The values below are Fermi velocity, volume per atom and Debye temperature of 18 crystals that contain tantalum, computed with PBE as implemented in GPAW 26.7.0.

<table>
<tr><th>crystal</th><th>mean Fermi velocity (×10⁵ m/s)</th><th>volume per atom (Å³)</th><th>elastic Debye temperature (K)</th></tr>
<tr><td>TaV2W (Heusler)</td><td>4.626</td><td>15.3</td><td>285.79</td></tr>
<tr><td>TaFe3 (Fm-3m)</td><td>3.168</td><td>12.9</td><td>387.42</td></tr>
<tr><td>TaNbSi2 (P4/mmm)</td><td>5.581</td><td>17.1</td><td>366.89</td></tr>
<tr><td>TaNbP2 (Imm2)</td><td>3.389</td><td>16.0</td><td>471.87</td></tr>
<tr><td>TaSiC2 (P3m1)</td><td>3.250</td><td>12.4</td><td>514.39</td></tr>
<tr><td>TaMoC2 (P4/mmm)</td><td>6.751</td><td>10.8</td><td>605.25</td></tr>
<tr><td>TaWMo2 (Heusler)</td><td>7.123</td><td>16.3</td><td>373.20</td></tr>
<tr><td>TaVC2 (P4/mmm)</td><td>5.116</td><td>10.3</td><td>679.98</td></tr>
<tr><td>TaNbSi (P3m1)</td><td>5.042</td><td>17.7</td><td>257.81</td></tr>
<tr><td>TaNbGe2 (P4/mmm)</td><td>4.945</td><td>18.2</td><td>311.13</td></tr>
<tr><td>TaW2Mo (P4/mmm)</td><td>7.645</td><td>16.5</td><td>353.66</td></tr>
<tr><td>TaCo2Ag (P4/mmm)</td><td>3.881</td><td>13.7</td><td>390.88</td></tr>
<tr><td>TiTaC2 (P4/mmm)</td><td>6.748</td><td>10.8</td><td>703.96</td></tr>
<tr><td>TaSi (Cmmm)</td><td>8.186</td><td>15.9</td><td>375.65</td></tr>
<tr><td>TaNbB2 (P4/mmm)</td><td>5.365</td><td>12.2</td><td>574.86</td></tr>
<tr><td>TaNiSi (half-Heusler)</td><td>3.723</td><td>15.2</td><td>366.88</td></tr>
<tr><td>LiTaRu2 (Heusler)</td><td>3.899</td><td>14.3</td><td>337.36</td></tr>
<tr><td>TaAl (Cmmm)</td><td>5.634</td><td>16.8</td><td>325.40</td></tr>
</table>

In this table, the Debye temperature tends to fall as the volume per atom rises. Compare TaNbSi2 and TaV2W: the volume per atom is 17.1 Å³ for TaNbSi2 and 15.3 Å³ for TaV2W, yet the Debye temperature of TaNbSi2, 366.89 K, is higher than that of TaV2W, 285.79 K.